Films with (110) faces that contain nitrogen: calculated density of states near the Fermi level and work function

The density of states near the Fermi level and work function given here for 6 films with (110) faces that contain nitrogen are results of PBEsol calculations run in GPAW. Structure relaxation had been done separately with PBE.

| crystal | crystal structure | film | DOS within 0.2 eV of the Fermi level (states/eV per atom) | work function (eV) |
|---|---|---|---|---|
| Zr2InTlC2N2(110) | – | 9 Å, Tl at the surface | 0.374 | 3.34 |
| Zr2GaInC2N2(110) | – | 9 Å, Ga at the surface | 0.257 | 3.99 |
| ZrInCN(110) | – | 9 Å, In at the surface | 0.210 | 3.63 |
| MoN(110) | I4/mmm | 6.0 Å | 0.277 | 3.84 |
| SrN2(110) | I4/mmm | 13.6 Å | 0.557 | 1.67 |
| In2B5N7(110) | – | 9 Å, In at the surface | 0.237 | 4.17 |

Among these crystals, the density of states near the Fermi level is highest for SrN2(110) (0.557 states/eV per atom) and lowest for ZrInCN(110) (0.210 states/eV per atom). In general, the density of states near the Fermi level is lower where the work function is larger. Zr2GaInC2N2(110) and ZrInCN(110) are one exception to this tendency: Zr2GaInC2N2(110) has the larger work function (3.99 eV against 3.63 eV), yet its density of states near the Fermi level is higher (0.257 states/eV per atom against 0.210 states/eV per atom).